Here we compare band gaps for 12 crystals of two elements. The values come from calculations with LDA, run in PySCF. All structures come from an earlier relaxation with r2SCAN+D3(BJ). Unlike the other values, the mean atomic mass is not computed. It is read off the formula.

| crystal | band gap (eV) | mean atomic mass (u) |
|---|---|---|
| NbS2 (P6_3/mmc) | 0.00 | 52.34 |
| SiTe2 (CdI2 type) | 0.00 | 94.43 |
| SiBr4 (P-43m) | 3.26 | 69.54 |
| WS2 (P6_3/mmc) | 0.99 | 82.65 |
| SnBr4 (P-43m) | 1.78 | 87.67 |
| CuTe (Pmmn) | 0.00 | 95.57 |
| SnP (R3m) | 0.00 | 74.84 |
| WS2 (R3m) | 0.97 | 82.65 |
| GeP (R3m) | 0.00 | 51.80 |
| SiP (R3m) | 0.19 | 29.53 |
| SnSe2 (CdI2 type) | 0.45 | 92.22 |
| WS3 (P4/ncc) | 0.94 | 70.00 |

Band gap and mean atomic mass do not follow each other in any clear way in this set. The 3 crystals that contain phosphorus have a mean band gap of 0.06 eV. The others average 0.93 eV.